Crystals of space group Cm that contain silicon: shear modulus and volume per atom

This section collects shear modulus and volume per atom for 11 crystals of space group Cm that contain silicon. All values are my own PET-OMat-S results from UPET. Some of these crystals exist only on paper, and calculations of this kind do not show which of them can be made.

```
crystal        shear modulus (GPa)  volume per atom (Å³)
Si6GeSn2C3                    46.2                 17.63
Si4PbC5                      149.2                 11.79
SiSn3Pb2                      15.7                 35.62
SiGeSn2N4                     80.5                 13.65
Si4Ge5Pb                      39.1                 23.83
VSi5SnC5                     110.3                 12.12
Hf2SiC3                      101.5                 12.24
Co2NiRuSi8                    39.3                 13.60
CoNi2Pt4IrSi8                 77.8                 14.06
SiSnC8                       205.3                  8.29
NiPt6IrSi8                    70.5                 14.82
```

I see a general tendency for the volume per atom to decrease as the shear modulus increases. CoNi2Pt4IrSi8 goes against this. Its shear modulus is higher than that of Co2NiRuSi8 (77.8 GPa against 39.3 GPa), yet its volume per atom is larger (14.06 Å³ against 13.60 Å³). SiSnC8 has the highest shear modulus in the table, at 205.3 GPa, and SiSn3Pb2 the lowest, at 15.7 GPa.